### Minimum direct gaps across crystals that contain sodium

11 crystals that contain sodium listed. Their minimum direct gaps were calculated with PBE, run in FLEUR. Structures were relaxed beforehand with a different method, PBEsol. Mean atomic mass here is a formula value, not an output of the runs.

| crystal | structure | minimum direct gap (eV) | mean atomic mass (u) |
|---|---|---|---|
| K2Na3F5 | R-3m | 6.20 | 24 |
| NaCl | P6_3/mmc | 4.84 | 29 |
| NaLi2H3 | P-3m1 | 3.85 | 7 |
| Na2HfZnO4 | C2/m | 3.34 | 44 |
| NaLiZnS2 | I-4m2 | 2.18 | 32 |
| NaSi | C2/c | 1.26 | 26 |
| Na3LiS4 | P-6m2 | 1.18 | 26 |
| Na2Li2TeO | R3m | 1.01 | 34 |
| Na3Sb | P6_3/mmc | 0.47 | 48 |
| NaSbTe2 | P3m1 | 0.45 | 100 |
| Na3As | P6_3/mmc | 0.17 | 36 |

Trend: higher mean atomic mass, smaller minimum direct gap. It holds for most rows, not all. Na2HfZnO4 is an exception with respect to Na3LiS4. Its mean atomic mass is higher (44 u against 26 u), but its minimum direct gap is larger (3.34 eV against 1.18 eV). Minimum direct gap runs from 0.17 eV for Na3As up to 6.20 eV for K2Na3F5.